Point defects in crystals that contain tin: density of states near the Fermi level, change in volume per atom and distance to the site's neighbours

We calculate the density of states near the Fermi level, change in volume per atom and distance to the site's neighbours of 9 point defects in crystals that contain tin. We use PBEsol and run the calculations in VASP 6.6.1. The table below shows the results.

```
crystal     crystal structure                      defect  DOS within 0.4 eV of the Fermi level (states/eV per atom)  change in volume (%)  mean distance to neighbours (Å)
Si2GeSnC2                P3m1  Bi-doped, cell of 24 atoms                                                       0.14                   5.7                           2.4074
Si7Sn                    P3m1  As-doped, cell of 32 atoms                                                       0.15                  −1.4                           2.4303
Si2GeSn                  P3m1                      25% Mg                                                       0.18                  −1.3                           2.5775
Si4Sn3                    R3m                    12.5% Al                                                       0.22                   1.1                           2.6098
YAuSn                  P6_3mc                      25% Cd                                                       0.32                   1.0                           2.9622
CuAg4AuSn4                 Pm                    12.5% Pb                                                       0.33                   1.0                           2.9916
Cu3Sn                P6_3/mmc                    16.7% Pt                                                       0.35                   3.3                           2.7311
Mg6SnAs                  Amm2                    4.17% Ag                                                       0.35                  −1.1                           3.0951
Zr10Sn7                 P-31m  Pb-doped, cell of 34 atoms                                                       0.66                   0.3                           2.8256
```

Bi-doped Si2GeSnC2 has the largest change in volume per atom in the table, at 5.7 %. As-doped Si7Sn has the smallest, at −1.4 %. We find no clear link between the change in volume per atom and the distance to the site's neighbours in these crystals.